**Crystals of space group Cmm2: formation energy, mean nearest-neighbour distance and band gap**

For 8 crystals of space group Cmm2, the table gives the formation energy, mean nearest-neighbour distance and band gap. The calculations used PBE+D3(BJ) as implemented in GPAW 26.7.0. The mean atomic mass is not a calculated result. It follows from the formula.

<table>
<tr><th>crystal</th><th>formation energy (eV/atom)</th><th>mean atomic mass (u)</th><th>mean nearest-neighbour distance (Å)</th><th>band gap (eV)</th></tr>
<tr><td>HfTi3N4Cl4</td><td>-1.67</td><td>43</td><td>2.16</td><td>0.823</td></tr>
<tr><td>ZrTi3N4Cl4</td><td>-1.67</td><td>36</td><td>2.16</td><td>0.835</td></tr>
<tr><td>B2AsN</td><td>0.13</td><td>28</td><td>1.59</td><td>0.168</td></tr>
<tr><td>Ti3SnN4Cl4</td><td>-1.23</td><td>38</td><td>2.15</td><td>1.269</td></tr>
<tr><td>ZnSn2O3</td><td>-1.21</td><td>58</td><td>2.08</td><td>0.679</td></tr>
<tr><td>B2SbN</td><td>0.63</td><td>39</td><td>1.63</td><td>0.000</td></tr>
<tr><td>Cu2WSe2S2</td><td>-0.34</td><td>76</td><td>2.30</td><td>0.904</td></tr>
<tr><td>B2PN</td><td>-0.21</td><td>17</td><td>1.56</td><td>0.554</td></tr>
</table>

- Where the formation energy is higher, the band gap is usually smaller.
- Cu2WSe2S2 and HfTi3N4Cl4 go against this tendency. The formation energy of Cu2WSe2S2 is higher (-0.34 eV/atom against -1.67 eV/atom), yet its band gap is larger (0.904 eV against 0.823 eV).
- The 3 crystals that contain boron have a mean formation energy of 0.18 eV/atom. The others have a mean of -1.22 eV/atom.
- The formation energy of Ti3SnN4Cl4 (-1.23 eV/atom) is close to that of ZnSn2O3 (-1.21 eV/atom). The band gap, however, is 1.269 eV for Ti3SnN4Cl4 and 0.679 eV for ZnSn2O3.

Calculations of this kind do not establish that all these crystals can be made. Some of them exist only on paper.